For 6 point defects in crystals that contain phosphorus, this entry gives substitution energy, maximum gap near the Fermi level and change in volume per atom as obtained from LDA calculations in GPAW 26.7.0.

```
crystal,crystal structure,defect,substitution energy (eV),max. gap near the Fermi level (eV),change in volume (%)
AlInAsP,R3m,"Ge-doped, cell of 28 atoms",1.734,1.115,0.250
GaP,R3m,"Cd-doped, +1.6% biaxial strain in the (111) plane, cell of 32 atoms",1.200,0.837,0.360
Al3As2P,Imm2,"C-doped, cell of 30 atoms",2.333,1.154,-3.634
Al2AsP,P-4m2,"S-doped, cell of 32 atoms",-0.310,1.022,-1.229
Al4AsP3,Amm2,"Pb-doped, cell of 32 atoms",2.319,0.866,2.027
Al4GaP5,I-4,"Si-doped, cell of 30 atoms",2.711,1.169,0.861
```

Si-doped Al4GaP5 shows the largest maximum gap near the Fermi level in the table (1.169 eV), while Cd-doped GaP shows the smallest (0.837 eV). Crystals with a larger maximum gap near the Fermi level tend to have a higher substitution energy as well. Ge-doped AlInAsP runs against this tendency: its maximum gap near the Fermi level of 1.115 eV is larger than that of Pb-doped Al4AsP3 (0.866 eV), yet its substitution energy, 1.734 eV, is lower than the 2.319 eV of Pb-doped Al4AsP3. Each defect is neutral, and its energy assumes that atoms are exchanged with the pure elements.